# Mean nearest-neighbour distance and density of crystals that contain iodine

We look at 11 crystals that contain iodine. The table gives their mean nearest-neighbour distance and density. The values were calculated in SevenNet with SevenNet-l3i5+D3(BJ).

| crystal | structure | mean nearest-neighbour distance (Å) | density (g/cm³) |
|---|---|---|---|
| HgPb2I6 | P3m1 | 3.17 | 6.414 |
| CdPb2I6 | P3m1 | 3.16 | 6.026 |
| LaYI6 | R3 | 3.04 | 4.823 |
| YI3 | R-3 | 3.02 | 4.808 |
| CdI2 | P6_3mc | 3.00 | 5.702 |
| CrI2 | P2_1 | 2.78 | 5.420 |
| ZrTiI8 | C2 | 2.72 | 5.112 |
| CuAgI2 | P3m1 | 2.64 | 5.854 |
| NaAgHI | P4mm | 2.58 | 4.574 |
| MgB2I8 | P-3m1 | 2.30 | 4.139 |
| RbIO3 | R3m | 2.09 | 4.604 |

The mean nearest-neighbour distance and the density mostly rise together. A crystal with a larger mean nearest-neighbour distance usually has a higher density. Compare LaYI6 and CuAgI2. The mean nearest-neighbour distance is larger for LaYI6, 3.04 Å against 2.64 Å. Still, the density of LaYI6 is lower, 4.823 g/cm³ against 5.854 g/cm³.